# Calculated Debye temperature, elastic constant C11 and longitudinal speed of sound for crystals that contain selenium

For 9 crystals that contain selenium, the Debye temperature, elastic constant C11 and longitudinal speed of sound were calculated with PBEsol, using SIESTA, and are collected in the following table.

| crystal | elastic Debye temperature (K) | C11 (GPa) | longitudinal speed of sound (km/s) |
|---|---|---|---|
| Na3BiSe4 (I-43m) | 150.40 | 32.33 | 2.679 |
| Na3SbSe4 (I-43m) | 164.57 | 34.75 | 2.873 |
| AlPSe4 (I-4) | 213.62 | 40.26 | 3.258 |
| Ba3SeS2 (P-6m2) | 229.14 | 67.62 | 4.010 |
| MgHgTeSe (R3m) | 157.80 | 72.32 | 3.215 |
| Mg2TeSe (P-6m2) | 272.44 | 86.48 | 4.379 |
| Cu3PSe4 (P-43m) | 230.24 | 90.17 | 4.313 |
| ZnCoSeO (P3m1) | 217.65 | 101.37 | 4.293 |
| Sn2SeS (R-3m) | 271.90 | 102.10 | 4.278 |

The longitudinal speed of sound and the Debye temperature broadly rise together: the crystals with a higher longitudinal speed of sound mostly have a higher Debye temperature. Against this tendency, MgHgTeSe has a higher longitudinal speed of sound than Na3SbSe4 (3.215 km/s against 2.873 km/s) and still a lower Debye temperature (157.80 K against 164.57 K).